Calculated mean nearest-neighbour distance and surface energy of films with (010) faces that contain antimony

The mean nearest-neighbour distance and surface energy of 10 films with (010) faces that contain antimony were calculated with PET-MAD-S 1.6 by means of UPET. The values are reported in the table below.

| crystal | crystal structure | film | mean nearest-neighbour distance (Å) | surface energy (J/m²) |
|---|---|---|---|---|
| CuSbSe2(010) | Pnma | 6.1 Å | 2.41 | 0.32 |
| Al2SbP(010) | Cm | 10.4 Å | 2.43 | 0.71 |
| Al3GaSb3P(010) | Cm | 10.6 Å | 2.51 | 0.63 |
| Al2GaSb2As(010) | Imm2 | 12.7 Å | 2.53 | 0.67 |
| AlGa2Sb3(010) | Imm2 | 19.5 Å | 2.65 | 0.55 |
| GaIn4Sb5(010) | Cm | 4.6 Å | 2.73 | 0.41 |
| GaIn2Sb2As(010) | Imm2 | 8.6 Å | 2.78 | 0.39 |
| Ge2Sb2Te5(010) | Cm | 12.0 Å | 2.79 | 0.09 |
| GeSnSb2Te5(010) | Cm | 12.4 Å | 2.85 | 0.11 |
| BiSb(010) | P2_1/m | 4.5 Å | 2.93 | 0.27 |

The largest mean nearest-neighbour distance in the table is found for BiSb(010) (2.93 Å), and the smallest mean nearest-neighbour distance for CuSbSe2(010) (2.41 Å). Crystals with a higher surface energy tend to have a smaller mean nearest-neighbour distance. The tendency does not hold for Al2GaSb2As(010) and CuSbSe2(010). Here Al2GaSb2As(010) has the higher surface energy (0.67 J/m², against 0.32 J/m² for CuSbSe2(010)), but its mean nearest-neighbour distance, 2.53 Å, is larger than the 2.41 Å found for CuSbSe2(010).